**Computed values for crystals of space group Fmmm: density and volume per atom**

The table below gives the density and volume per atom of 11 crystals of space group Fmmm, calculated with PET-OMat-S in UPET. The mean atomic mass is not a calculated result but follows from the formula.

```
crystal      density (g/cm³)  mean atomic mass (u)  volume per atom (Å³)
Sc2AlInN4               5.32                 35.97                 11.22
Nb3Al7Ni2               5.24                 48.75                 15.45
VFe4                    7.82                 54.86                 11.65
HfTi3Si2Ge2             6.68                 65.44                 16.26
CuGe2                   7.10                 69.60                 16.27
CaSbI                   4.74                 96.25                 33.70
Rb2Pt3S4                6.14                 98.27                 26.57
Ag2Mo5                 10.15                 99.36                 16.25
TaNb4                  10.03                110.51                 18.29
TaMo2                  12.49                124.28                 16.53
ReW2                   19.39                184.63                 15.81
```

- At 19.39 g/cm³, the density of ReW2 is the highest in the table. The density of CaSbI, at 4.74 g/cm³, is the lowest.
- On the whole, a higher mean atomic mass goes with a higher density.
- CaSbI is an exception: its mean atomic mass is higher than that of VFe4 (96.25 u against 54.86 u), yet its density is lower (4.74 g/cm³ against 7.82 g/cm³).
- The lower density of CaSbI compared with VFe4, despite its heavier atoms, comes from its larger volume per atom, 33.70 Å³ as opposed to 11.65 Å³. Density is mean atomic mass over volume per atom.